The following data cover 8 point defects in crystals that contain zinc. For each crystal they give the maximum gap near the Fermi level and maximum atomic spin moment, calculated with AM05 in VASP. The geometries used here come from an earlier relaxation with PBEsol.

```
crystal    crystal structure                                                              defect  max. gap near the Fermi level (eV)  max. spin moment of an atom (μB)
K3ZnH5                I4/mcm                                        Zn vacancy, cell of 35 atoms                               2.268                               0.0
ZnAl4CdO8                 Cm                          Al vacancy (site 2 of 4), cell of 27 atoms                               2.069                               0.3
InGaZnO4                 R3m                                        Ga vacancy, cell of 27 atoms                               1.489                               0.4
ZnCdSeS                  R3m                                        Cd vacancy, cell of 27 atoms                               1.364                               0.0
ZnHgSiSe4                I-4                                          Bi-doped, cell of 35 atoms                               0.913                               0.1
K4ZnP2                  R-3m  Ag-doped, +3% biaxial strain in the (0001) plane, cell of 28 atoms                               0.866                               0.1
MgZn2Te3                Imm2                                          Bi-doped, cell of 30 atoms                               0.849                               0.3
K4ZnAs2                 R-3m                                          Au-doped, cell of 28 atoms                               0.727                               0.1
```

Within this table, the maximum atomic spin moment and the maximum gap near the Fermi level show no evident correlation. Across the table, the maximum gap near the Fermi level is largest for the Zn vacancy in K3ZnH5 and smallest for Au-doped K4ZnAs2. The two values are 2.268 eV and 0.727 eV.